**Results for films with (11-20) faces: band gap, surface energy, electron affinity and ionisation energy**

Calculations with PBEsol in ABINIT gave the band gap, surface energy, electron affinity and ionisation energy of 14 films with (11-20) faces. These values are collected in the table.

| crystal | crystal structure | film | band gap (eV) | surface energy (J/m²) | electron affinity (eV) | ionisation energy (eV) |
|---|---|---|---|---|---|---|
| LiAlO2(11-20) | R-3m | 4.2 Å | 2.497 | 2.4 | 2.8 | 5.3 |
| LiAlS2(11-20) | P3m1 | 11.3 Å | 2.360 | 0.3 | 3.7 | 6.1 |
| TaAgO3(11-20) | R-3c | 10.9 Å | 1.859 | 0.9 | 3.8 | 5.7 |
| GaP(11-20) | wurtzite | 7.7 Å | 1.662 | 0.8 | 3.9 | 5.5 |
| Ga5As2P3(11-20) | R3m | 3.9 Å | 1.650 | 0.6 | 3.8 | 5.4 |
| CdHgS2(11-20) | R3m | 4.1 Å | 1.595 | 0.3 | 4.1 | 5.7 |
| GaInSb2(11-20) | P3m1 | 8.9 Å | 0.906 | 0.4 | 3.9 | 4.8 |
| InAlN2(11-20) | P3m1 | 8.3 Å | 0.860 | 1.5 | 4.5 | 5.3 |
| TiSiC2(11-20) | R3m | 6.3 Å | 0.763 | 2.1 | 3.5 | 4.3 |
| ZrSiC2(11-20) | R3m | 8.2 Å | 0.741 | 1.4 | 3.0 | 3.8 |
| Li3N(11-20) | P6/mmm | 12.6 Å | 0.732 | 0.9 | 2.9 | 3.7 |
| GeS(11-20) | R3m | 5.6 Å | 0.595 | 0.4 | 4.1 | 4.7 |
| CaPbTe2(11-20) | R-3m | 6.8 Å | 0.417 | 0.6 | 3.8 | 4.2 |
| BiSbTe(11-20) | P3m1 | 6.6 Å | 0.369 | 0.4 | 4.1 | 4.4 |

The band gap ranges from 0.369 eV for BiSbTe(11-20) to 2.497 eV for LiAlO2(11-20). Crystals with a higher ionisation energy mostly have a larger band gap as well. CdHgS2(11-20) is an exception. Its ionisation energy is higher than that of LiAlO2(11-20), 5.7 eV against 5.3 eV. Yet its band gap is smaller, 1.595 eV against 2.497 eV. Of the crystals listed, 3 contain aluminium. Their band gap averages 1.906 eV, against 1.026 eV for the others.